## Distance to the site's neighbours and change in volume per atom for a set of point defects in crystals that contain titanium

Using MACE with MACE-MPA-0+D3(BJ), distance to the site's neighbours and change in volume per atom were computed for 11 point defects in crystals that contain titanium, and these values make up the table below.

```json
[
  {"crystal": "TiBrN", "crystal structure": "Pmmn", "defect": "25% S", "mean distance to neighbours (Å)": 2.33, "change in volume (%)": -2.22},
  {"crystal": "ZrTiSn2S8", "crystal structure": "P3m1", "defect": "Ga-doped, cell of 36 atoms", "mean distance to neighbours (Å)": 2.48, "change in volume (%)": -1.72},
  {"crystal": "Sr3Ti2O7", "crystal structure": "I4/mmm", "defect": "Y-doped, cell of 24 atoms", "mean distance to neighbours (Å)": 2.73, "change in volume (%)": -0.71},
  {"crystal": "BaSrTi2O6", "crystal structure": "Pm", "defect": "12.5% V", "mean distance to neighbours (Å)": 1.96, "change in volume (%)": -0.23},
  {"crystal": "Ti3PbO7", "crystal structure": "P2_1/m", "defect": "Ag-doped, cell of 44 atoms", "mean distance to neighbours (Å)": 2.46, "change in volume (%)": -0.20},
  {"crystal": "ZrTiSeS3", "crystal structure": "P3m1", "defect": "Sb-doped, cell of 24 atoms", "mean distance to neighbours (Å)": 2.81, "change in volume (%)": 0.31},
  {"crystal": "TiSn3Se8", "crystal structure": "P-3m1", "defect": "Bi-doped, cell of 36 atoms", "mean distance to neighbours (Å)": 2.86, "change in volume (%)": 0.38},
  {"crystal": "Zr2TiVS8", "crystal structure": "P-3m1", "defect": "Se-doped, cell of 36 atoms", "mean distance to neighbours (Å)": 2.59, "change in volume (%)": 1.47},
  {"crystal": "Ti2SnS6", "crystal structure": "P-3m1", "defect": "4.17% Bi", "mean distance to neighbours (Å)": 2.99, "change in volume (%)": 1.80},
  {"crystal": "Sr2HfTiO6", "crystal structure": "I4/m", "defect": "Bi-doped, cell of 40 atoms", "mean distance to neighbours (Å)": 2.21, "change in volume (%)": 2.09},
  {"crystal": "SrTiO3", "crystal structure": "cubic perovskite", "defect": "12.5% Bi", "mean distance to neighbours (Å)": 2.08, "change in volume (%)": 3.69}
]
```

No clear connection between change in volume per atom and distance to the site's neighbours can be read from these values. Of all entries, SrTiO3 with 12.5% Bi shows the largest change in volume per atom (3.69 %), while TiBrN with 25% S shows the smallest (-2.22 %).